**Computed density, formation energy and lattice parameter a across crystals of space group Pm-3m that contain carbon**

Using MACE with MACE-MPA-0, we computed the density, formation energy and lattice parameter a for a set of 7 crystals of space group Pm-3m that contain carbon, listed in the table that follows. Mean atomic masses are included for reference. They come from the formulas, not from the calculations.

```
crystal  density (g/cm³)  formation energy (eV/atom)  a (Å)  mean atomic mass (u)
Ti3TaC4              7.4                     −0.8639   4.37                  46.6
Ti3WC4               7.7                     −0.7094   4.33                  46.9
Mn3ZnC               7.0                     −0.0735   3.87                  48.4
Nb4C3N               7.8                     −0.6659   4.48                  52.7
Ga4C                 6.1                      0.5849   4.30                  58.2
Zr3TaC4              8.3                     −0.8280   4.65                  62.8
Hf3TaC4             13.0                     −0.9547   4.60                  95.6
```

The lattice parameter a and the density follow each other fairly well. A larger lattice parameter a usually means a higher density. Not every crystal fits, though. Ti3TaC4 has a lattice parameter a of 4.37 Å against 4.33 Å for Ti3WC4, but its density, at 7.4 g/cm³, is lower than the 7.7 g/cm³ of Ti3WC4. The mean lattice parameter a is 4.54 Å among the 3 crystals that contain tantalum and 4.25 Å among the rest.